Table of formation energy, minimum direct gap and volume per atom for crystals of four elements

For 6 crystals of four elements, the formation energy, minimum direct gap and volume per atom were computed with HSE06 using the unnamed code, and the results are given in the table.

```
crystal     structure  formation energy (eV/atom)  minimum direct gap (eV)  volume per atom (Å³)
ZnCu2GeSe4      I-42m                     −0.4924                    0.882                22.109
AlCd2AuSe4      I-42m                     −0.6842                    1.200                26.567
MgInAgSe3          Cm                     −0.8228                    1.226                27.669
LiAlCd2Se4      I-42m                     −1.0018                    2.632                26.047
AlInAu2O4        R-3m                     −1.3665                    3.009                12.863
Ba2TaGaO6       Fm-3m                     −2.8257                    5.577                13.034
```

At −0.4924 eV/atom, ZnCu2GeSe4 has the highest formation energy in the table, and Ba2TaGaO6, at −2.8257 eV/atom, has the lowest. Here the formation energy and the minimum direct gap place the crystals in precisely opposite orders.